**Crystals that contain oxygen: density, formation energy and volume per atom**

We calculate the density, formation energy and volume per atom of 14 crystals that contain oxygen with MACE-MPA-0, running MACE, and collect the results in this table. The mean atomic mass column needs only the formula of each crystal, not a calculation.

```
crystal         structure  density (g/cm³)  mean atomic mass (u)  formation energy (eV/atom)  volume per atom (Å³)
Sr2InAgO4          P4/mmm            5.181                  57.7                      -1.914                  18.5
Ca3MgO4              Pmmm            3.307                  26.1                      -2.959                  13.1
GeO2                Fd-3m            2.710                  34.9                      -1.686                  21.4
SrCa3Hf2Sn2O12        P-4            6.223                  49.7                      -2.942                  13.3
Mg8S3O5                C2            2.371                  23.2                      -2.082                  16.2
NaLiLu2O4           I-4m2            7.394                  55.5                      -3.080                  12.5
BaSrHfSnO6           Pmmm            7.146                  61.8                      -2.933                  14.4
TaBiO4             I4_1/a            9.208                  75.7                      -2.382                  13.6
La2ScInO6           Fm-3m            6.330                  53.4                      -2.924                  14.0
MgZnSnO4             Pmma            5.369                  38.9                      -2.031                  12.0
BaSc2HfO6          Pmc2_1            6.411                  50.2                      -3.427                  13.0
SrPbO2              P-3m1            7.596                  81.7                      -1.916                  17.9
BaCuO2               Pmma            5.924                  58.2                      -1.680                  16.3
Rb3NbO8             I-42m            3.727                  39.8                      -1.538                  17.7
```

The table's highest formation energy belongs to Rb3NbO8 (-1.538 eV/atom), its lowest to BaSc2HfO6 (-3.427 eV/atom). In most cases, a crystal whose formation energy is higher also has a larger volume per atom. MgZnSnO4 breaks the pattern relative to SrCa3Hf2Sn2O12. Its formation energy is higher (-2.031 eV/atom against -2.942 eV/atom), while its volume per atom is smaller (12.0 Å³ against 13.3 Å³). The formation energy hardly separates GeO2 (-1.686 eV/atom) from BaCuO2 (-1.680 eV/atom), yet their volumes per atom differ clearly, at 21.4 Å³ and 16.3 Å³. The 3 crystals that contain hafnium have a mean formation energy of -3.101 eV/atom. The others average -2.199 eV/atom.